The table below lists the mean nearest-neighbour distance, layer spacing and interlayer binding energy of 11 sheets that contain sulfur, all calculated with MACE-MPA-0+D3(BJ) in MACE.

| crystal | form | mean nearest-neighbour distance (Å) | layer spacing (Å) | binding energy of the two layers (J/m²) |
|---|---|---|---|---|
| SiSnCS | turned 180°, Sn over S | 2.0002 | 8.36 | 0.20 |
| WTeS | turned 180°, S over a hollow | 2.5266 | 6.43 | 0.74 |
| GaInSeS | turned 180°, Se over S | 2.5246 | 8.64 | 0.19 |
| InS | parallel, S over S | 2.5334 | 8.83 | 0.19 |
| BiSbTe2S | parallel, Te over Te | 2.9695 | 10.76 | 0.25 |
| WSeS | parallel, S over a hollow | 2.4533 | 6.48 | 0.53 |
| GaInS2 | parallel, S over S | 2.4511 | 8.48 | 0.21 |
| MoS2 | turned 180°, S over Mo | 2.4105 | 6.13 | 0.55 |
| SnS2 | turned 180°, S over S | 2.5790 | 6.35 | 0.21 |
| MoTeS | parallel, S over a hollow | 2.5234 | 6.64 | 0.50 |
| WS2 | turned 180°, S over S | 2.4086 | 6.64 | 0.33 |

Despite nearly matching layer spacing (6.43 Å for WTeS, 6.35 Å for SnS2), the two differ clearly in interlayer binding energy, with 0.74 J/m² and 0.21 J/m². There is a general tendency for the interlayer binding energy to be lower in crystals whose layer spacing is larger. Counterexample: MoTeS, layer spacing 6.64 Å, interlayer binding energy 0.50 J/m², against SnS2, layer spacing 6.35 Å, interlayer binding energy 0.21 J/m². The layer spacing is larger for MoTeS, the interlayer binding energy higher. A further exception is BiSbTe2S compared with SiSnCS. Its layer spacing is larger, 10.76 Å against 8.36 Å, but its interlayer binding energy of 0.25 J/m² is higher than the 0.20 J/m² of SiSnCS. Splitting the table, the 3 entries that contain tungsten come out at a mean interlayer binding energy of 0.53 J/m², compared with 0.29 J/m² for the remainder.